Computed electron affinity, band gap and ionisation energy of selected films that contain fluorine

The table lists the electron affinity, band gap and ionisation energy of 7 films that contain fluorine, calculated with LDA in SIESTA. All structures had been relaxed with PBE prior to these calculations.

| crystal | crystal structure | film | electron affinity (eV) | band gap (eV) | ionisation energy (eV) |
|---|---|---|---|---|---|
| Y2ClF(11-20) | R3m | 5.5 Å | 2.245 | 0.164 | 2.4 |
| BePdF6(11-20) | R-3 | 4.8 Å | 9.029 | 0.515 | 9.5 |
| YAgF4(11-20) | R-3m | 4.0 Å | 4.069 | 2.830 | 6.9 |
| CaIF(11-20) | P6_3/mmc | 11.0 Å | 1.935 | 3.746 | 5.7 |
| KCaCO3F(11-20) | P-6m2 | 12.9 Å | 1.801 | 4.033 | 5.8 |
| Rb2SnF6(10-10) | P-3m1 | 5.4 Å | 2.112 | 5.101 | 7.2 |
| SrMgF4(010) | Cmc2_1 | 14.7 Å | 1.876 | 6.087 | 8.0 |

The band gap ranges from 0.164 eV for Y2ClF(11-20) to 6.087 eV for SrMgF4(010). A larger band gap is mostly accompanied by a smaller electron affinity. Compared with Y2ClF(11-20), BePdF6(11-20) has a larger band gap (0.515 eV against 0.164 eV), while its electron affinity is larger (9.029 eV against 2.245 eV).